Change in volume per atom and distance to the site's neighbours computed for a set of point defects in crystals that contain zirconium

For 9 point defects in crystals that contain zirconium, the change in volume per atom and distance to the site's neighbours were calculated with PET-OMat-S using UPET 0.3.1, and the results are given below.

```json
[
  {"crystal": "ZrNi5", "crystal structure": "F-43m", "defect": "20% Pd", "change in volume (%)": 7.8, "mean distance to neighbours (Å)": 2.46},
  {"crystal": "ZrTa4C5", "crystal structure": "R-3m", "defect": "Cl-doped, cell of 40 atoms", "change in volume (%)": 2.4, "mean distance to neighbours (Å)": 2.52},
  {"crystal": "ZrHfSi2O8", "crystal structure": "I-4m2", "defect": "16.7% Fe", "change in volume (%)": 2.3, "mean distance to neighbours (Å)": 1.82},
  {"crystal": "Zr5HfN6", "crystal structure": "C2/m", "defect": "8.33% C", "change in volume (%)": 0.7, "mean distance to neighbours (Å)": 2.28},
  {"crystal": "ZrV2", "crystal structure": "cubic Laves", "defect": "Hf-doped, cell of 24 atoms", "change in volume (%)": -0.2, "mean distance to neighbours (Å)": 3.06},
  {"crystal": "ZrAl2", "crystal structure": "P6_3/mmc", "defect": "Zn-doped, cell of 36 atoms", "change in volume (%)": -0.3, "mean distance to neighbours (Å)": 2.62},
  {"crystal": "ZrMo2", "crystal structure": "cubic Laves", "defect": "Ta-doped, cell of 24 atoms", "change in volume (%)": -0.9, "mean distance to neighbours (Å)": 3.16},
  {"crystal": "Zr3Hf", "crystal structure": "P6_3/mmc", "defect": "W-doped, cell of 24 atoms", "change in volume (%)": -1.5, "mean distance to neighbours (Å)": 3.14},
  {"crystal": "Zr3HfSi8", "crystal structure": "C222", "defect": "11.1% W", "change in volume (%)": -2.0, "mean distance to neighbours (Å)": 2.93}
]
```

Of all entries, the change in volume per atom of ZrNi5 with 20% Pd was largest (7.8 %), and that of Zr3HfSi8 with 11.1% W was smallest (−2.0 %). Crystals with a larger distance to the site's neighbours mostly had a smaller change in volume per atom. One exception was ZrNi5 with 20% Pd: its distance to the site's neighbours was larger than that of ZrHfSi2O8 with 16.7% Fe (2.46 Å against 1.82 Å), yet its change in volume per atom was larger (7.8 % against 2.3 %).